**Computed values for films that contain aluminium: mean nearest-neighbour distance and band gap**

The following table gives calculated values for 12 films that contain aluminium: the mean nearest-neighbour distance and band gap, obtained with PBE+D3(BJ) in CP2K 2026.2.

```
crystal	crystal structure	film	mean nearest-neighbour distance (Å)	band gap (eV)
Al3Ag(010)	C2/m	4.4 Å	2.7431	0.000
GaAlSb2(11-20)	R3m	8.8 Å	2.6643	0.652
AlGaBiAs(11-20)	R3m	8.6 Å	2.5415	0.658
Al3CuAg(11-20)	P3m1	8.4 Å	2.5224	0.000
Al4SbAs3(10-10)	–	14 Å, Sb at the surface	2.4714	0.693
AlAs(110)	zinc blende	12.2 Å	2.4484	1.065
Al4As3P(10-10)	–	14 Å, P at the surface	2.3975	1.640
Al2GaAs2P(010)	Imm2	18.0 Å	2.3915	1.067
AlAgSeS(010)	Cc	12.5 Å	2.3555	1.801
Al2AsP(11-20)	R3m	3.9 Å	2.3349	2.061
Al4As3N(10-10)	–	14 Å, N at the surface	2.2539	0.969
Al2GaN3(010)	Imm2	14.1 Å	1.8752	2.318
```

The largest mean nearest-neighbour distance belongs to Al3Ag(010), at 2.7431 Å. The smallest mean nearest-neighbour distance belongs to Al2GaN3(010), at 1.8752 Å. The band gap mostly runs against the mean nearest-neighbour distance: crystals with a larger mean nearest-neighbour distance generally show a smaller band gap. An exception can be seen in Al4As3P(10-10) and Al4As3N(10-10). With a mean nearest-neighbour distance of 2.3975 Å against 2.2539 Å, Al4As3P(10-10) has the larger mean nearest-neighbour distance, and still its band gap is larger: 1.640 eV against 0.969 eV for Al4As3N(10-10).